Films with (100) faces, calculated minimum direct gap and ionisation energy

For 8 films with (100) faces, CP2K calculations at the PBE level give the minimum direct gap and ionisation energy shown below. Structural relaxation used a different method, PBEsol.

```
crystal           crystal structure    film  minimum direct gap (eV)  ionisation energy (eV)
Zn2TeSe(100)                 Pmn2_1   8.3 Å                     2.16                     5.4
TiO2(100)                      Pbcn   6.8 Å                     2.54                     7.8
Al2Ga3Sb4As(100)               Imm2   4.3 Å                     0.83                     4.9
Al2O3(100)                     C2/m  11.5 Å                     4.56                     7.1
HfTiO4(100)                 P-42_1m   4.7 Å                     3.70                     7.8
Al4GaAs5(100)                  Imm2   4.0 Å                     1.89                     5.6
Ag3PS4(100)                  Pmn2_1   3.8 Å                     1.88                     5.3
BiVO4(100)                   P4/nbm   5.6 Å                     2.44                     7.6
```

Of all entries, Al2O3(100) has the largest minimum direct gap (4.56 eV) and Al2Ga3Sb4As(100) the smallest (0.83 eV). A higher ionisation energy tends to go with a larger minimum direct gap. TiO2(100) and Al2O3(100) break the pattern. The ionisation energy of TiO2(100) is higher (7.8 eV against 7.1 eV), but its minimum direct gap is smaller (2.54 eV against 4.56 eV). The 4 crystals that contain oxygen have a mean minimum direct gap of 3.31 eV. The others average 1.69 eV.